Crystals that contain titanium, maximum zone-centre phonon frequency without LO shift, mean nearest-neighbour distance and elastic constant C12 from calculation

We report calculated maximum zone-centre phonon frequency without LO shift, mean nearest-neighbour distance and elastic constant C12 for 9 crystals that contain titanium. Calculations used PET-MAD-S 1.6 in UPET 0.3.1.

```
crystal      structure  max. phonon at Γ, no LO shift (cm⁻¹)  mean nearest-neighbour distance (Å)  C12 (GPa)
Ti3Nb3Al2C4       P3m1                                   666                                 2.26       94.8
TiRuGe          P4/nmm                                   334                                 2.58       98.5
TiNbSi            P3m1                                   405                                 2.54      101.3
Ti3VC4          I4/mmm                                   645                                 2.14      109.4
TiAlRu2        Heusler                                   315                                 2.62      122.0
Hf3Ti4N7          R-3m                                   560                                 2.18      135.1
TiNb4C2N3          R3m                                   609                                 2.19      152.0
Ti2TaW         Heusler                                   234                                 2.79      156.2
TiMoCN            P3m1                                   686                                 2.16      178.7
```

Within this table, elastic constant C12 does not follow mean nearest-neighbour distance in any evident way. For Ti3VC4 and TiMoCN, mean nearest-neighbour distance agrees closely (2.14 Å against 2.16 Å), but elastic constant C12 does not (109.4 GPa against 178.7 GPa).